## Tin-doped crystals compared by maximum gap near the Fermi level and substitution energy

Calculated values of maximum gap near the Fermi level and substitution energy are tabulated for 9 tin-doped crystals. The method is PBE+D3(BJ) and the program VASP.

```
crystal       crystal structure                      defect  max. gap near the Fermi level (eV)  substitution energy (eV)
Ga4Se3S                    P3m1  Sn-doped, cell of 32 atoms                                0.47                       1.5
GaInS2                      R3m  Sn-doped, cell of 28 atoms                                0.47                       1.4
SbBr3                       R-3  Sn-doped, cell of 32 atoms                                1.53                      -0.1
Ga3InSe4                   P3m1  Sn-doped, cell of 32 atoms                                0.31                       1.1
Pd3P2S8                   P-3m1  Sn-doped, cell of 26 atoms                                1.15                       1.1
BiSBr                      Pnma  Sn-doped, cell of 24 atoms                                1.17                       0.7
BiIO                     P4/nmm  Sn-doped, cell of 24 atoms                                0.85                       0.6
Bi2Sb2Te3Se3                R3m  Sn-doped, cell of 30 atoms                                0.27                       0.1
Bi2Sb2Te3S3                 R3m  Sn-doped, cell of 30 atoms                                0.35                       0.2
```

In this table the maximum gap near the Fermi level and the substitution energy show no clear relation. For the 3 crystals that contain selenium, the mean maximum gap near the Fermi level is 0.35 eV. The remaining crystals give 0.92 eV. All defects are taken as neutral, with energies referred to the pure elements for the atoms exchanged.